## Table of mean nearest-neighbour distance and band gap for films with (110) faces that contain chlorine

Using Quantum ESPRESSO 7.5 with PBE, we calculated the mean nearest-neighbour distance and band gap of 7 films with (110) faces that contain chlorine. The table summarises these values.

| crystal | crystal structure | film | mean nearest-neighbour distance (Å) | band gap (eV) |
|---|---|---|---|---|
| Cs3K2Cl5(110) | P4/mmm | 8.6 Å | 3.385 | 4.1 |
| CsCl(110) | rock salt | 7.5 Å | 3.459 | 3.9 |
| Rb2BrCl(110) | P4/mmm | 8.7 Å | 3.461 | 3.8 |
| CsTlICl(110) | P4mm | 10.5 Å | 3.213 | 2.9 |
| CsKSnCl6(110) | F-43m | 14.9 Å | 2.701 | 2.6 |
| AgCl(110) | rock salt | 11.9 Å | 2.703 | 1.1 |
| GeSnCl(110) | – | 9 Å, H-capped, Cl at the surface | 2.409 | 0.0 |

For the mean nearest-neighbour distance, the two extremes are Rb2BrCl(110), at 3.461 Å, and GeSnCl(110), at 2.409 Å. There is a general tendency for the mean nearest-neighbour distance to be larger in crystals whose band gap is larger. An exception appears with Cs3K2Cl5(110) and Rb2BrCl(110). The mean nearest-neighbour distance of Cs3K2Cl5(110) is smaller (3.385 Å, against 3.461 Å for Rb2BrCl(110)), even though Cs3K2Cl5(110) has the larger band gap (4.1 eV, against 3.8 eV).